For this table I ran the unnamed code with r2SCAN on 8 crystals of space group P-6m2 and took their density and mean nearest-neighbour distance from the output. The mean atomic mass I list is simply worked out from the formula of each crystal.

| crystal | density (g/cm³) | mean atomic mass (u) | mean nearest-neighbour distance (Å) |
|---|---|---|---|
| Nb4CN3 | 8.0 | 53.21 | 2.2031 |
| ZnSnO2 | 5.9 | 54.02 | 2.2046 |
| ZrRu6Si3Ge3 | 8.6 | 76.91 | 2.4689 |
| Fe7Sn4 | 8.3 | 78.70 | 2.5199 |
| GaRu3Ge2 | 8.6 | 86.37 | 2.5620 |
| AlAg | 6.7 | 67.43 | 2.8004 |
| Sr2Au2AsP | 7.8 | 112.51 | 2.8009 |
| AlInSn4P2 | 5.9 | 84.82 | 2.8225 |

As far as I can see, mean atomic mass and mean nearest-neighbour distance tend to rise together here. Compare Fe7Sn4 with AlAg. The mean atomic mass of Fe7Sn4 is 78.70 u, that of AlAg 67.43 u, but the mean nearest-neighbour distance of Fe7Sn4, 2.5199 Å, is smaller than that of AlAg, 2.8004 Å. The spread in mean nearest-neighbour distance is set by AlInSn4P2, at 2.8225 Å, and Nb4CN3, at 2.2031 Å.